We used VASP with PBEsol to calculate the bulk modulus, band gap and Poisson's ratio of 12 crystals that contain tellurium. The table shows what came out.

```
crystal            bulk modulus (GPa)  band gap (eV)  Poisson's ratio
Cd3HgTe3S (Pm)                  44.11            0.0            0.362
ZnHg2Te3 (P3m1)                 43.82            0.0            0.336
Hg5TeSeS3 (R3m)                 52.73            0.0            0.378
CdPb3Te4 (Pm-3m)                46.55            0.0            0.280
Hg6Te3Se2S (P3m1)               46.28            0.0            0.363
AgInTe2 (P4/mmm)                61.33            0.0            0.315
Zn6TeS5 (P3m1)                  71.91            0.2            0.308
KHgTe (C2/m)                    20.82            0.4            0.353
K2LaScTe4 (C2/m)                29.40            1.0            0.254
ZnAlSbTe (R3m)                  51.31            1.1            0.281
Be5HgTe6 (Cm)                   56.53            1.6            0.254
Ba2WTeO8 (I-4)                  62.43            3.0            0.327
```

Of all the crystals in the table, Zn6TeS5 has the highest bulk modulus (71.91 GPa) and KHgTe the lowest (20.82 GPa). Comparing the band gap with the bulk modulus does not show a clear pattern for these crystals.